Calculated Poisson's ratio and formation energy of crystals of space group R-3

We report the Poisson's ratio and formation energy of 12 crystals of space group R-3. Every value results from a calculation with r2SCAN in the unnamed plane-wave code.

| crystal | Poisson's ratio | formation energy (eV/atom) |
|---|---|---|
| CoPtCl6 | 0.2480 | -0.71 |
| GaInO3 | 0.3233 | -1.93 |
| CoPtF6 | 0.2309 | -1.85 |
| MgTiO3 | 0.2740 | -3.24 |
| CoPtBr6 | 0.2590 | -0.52 |
| PdPt3Se8 | 0.3780 | -0.22 |
| MnNiF6 | 0.1214 | -2.53 |
| TiMnF6 | -0.0091 | -3.42 |
| CoPtH6 | 0.2417 | 0.13 |
| Lu3GaO6 | 0.3157 | -3.41 |
| Li2NbSbO6 | 0.2185 | -2.30 |
| CaLa2MnO6 | 0.3282 | -3.18 |

PdPt3Se8 has the highest Poisson's ratio in the table (0.3780), and TiMnF6 has the lowest Poisson's ratio (-0.0091). Across the table, the formation energy gives no clear indication of the Poisson's ratio. In the series CoPtF6 0.2309, CoPtCl6 0.2480, CoPtBr6 0.2590, one element moves down its group of the periodic table, and the Poisson's ratio increases with every step.